# A table of Young's modulus, elastic constant C12 and elastic constant C13 for crystals of space group P-62m

The table below lists the Young's modulus, elastic constant C12 and elastic constant C13 of 11 crystals of space group P-62m, all calculated with PET-OMat-S in UPET.

| crystal | Young's modulus (GPa) | C12 (GPa) | C13 (GPa) |
|---|---|---|---|
| Ta4Nb2C3N3 | 463 | 172.30 | 150 |
| PdPtGe | 105 | 162.81 | 149 |
| CoPdSi | 197 | 143.37 | 155 |
| Ti3Mo3SiGe2 | 193 | 142.71 | 119 |
| Ta6NiGe2 | 215 | 135.67 | 152 |
| VPtSi | 214 | 125.17 | 132 |
| Hf6Ga2Re | 106 | 91.41 | 101 |
| Zr12MnNiTe4 | 117 | 76.27 | 85 |
| ThCoSn | 126 | 74.19 | 84 |
| Ti6Sn2B | 169 | 71.96 | 81 |
| YMgPt | 77 | 62.99 | 69 |

- Looking down the elastic constant C12 column, the largest value belongs to Ta4Nb2C3N3 (172.30 GPa) and the smallest to YMgPt (62.99 GPa).
- The elastic constant C13 and the elastic constant C12 mostly go up together in this table: a higher elastic constant C13 usually comes with a higher elastic constant C12.
- Not every crystal fits, though. CoPdSi has a higher elastic constant C13 than Ta4Nb2C3N3 (155 GPa against 150 GPa), yet a lower elastic constant C12 (143.37 GPa against 172.30 GPa).
- Ta6NiGe2 is a further exception. Its elastic constant C13 is higher than that of PdPtGe (152 GPa against 149 GPa), yet its elastic constant C12 is lower than that of PdPtGe (135.67 GPa against 162.81 GPa).
- The mean elastic constant C12 is 147.06 GPa among the 3 crystals that contain germanium, compared with 102.21 GPa among the rest.